### Mean nearest-neighbour distance and density of states near the Fermi level in films with (001) faces that contain nitrogen

We calculated the mean nearest-neighbour distance and density of states near the Fermi level of 10 films with (001) faces that contain nitrogen. The method was PBEsol. The program was VASP. The results are collected in the table below.

```
crystal,crystal structure,film,mean nearest-neighbour distance (Å),DOS within 0.2 eV of the Fermi level (states/eV per atom)
Al3B2N5(001),–,"10 Å, B at the surface",1.7843,0.10
Hf3C2N(001),–,"14 Å, C at the surface",2.2173,0.16
Y2TiN3(001),–,"15 Å, Ti at the surface",2.1694,0.31
Ti7C2N5(001),C2/m,13.2 Å,2.0303,0.34
ZrHfN2(001),I4_1/amd,6.8 Å,2.1945,0.36
TiN(001),rock salt,18.9 Å,2.0661,0.39
ThN(001),–,"13 Å, Th at the surface",2.4971,0.40
TiGaN2(001),–,"8 Å, Ti at the surface",2.1049,0.41
Ti2NbCN2(001),Immm,13.7 Å,2.0936,0.44
Ti2N(001),I4_1/amd,4.4 Å,2.0757,0.56
```

The density of states near the Fermi level is highest for Ti2N(001). Its value is 0.56 states/eV per atom. The density of states near the Fermi level is lowest for Al3B2N5(001). Its value is 0.10 states/eV per atom. Next, compare the density of states near the Fermi level with the mean nearest-neighbour distance. In this table, the two show no clear relation.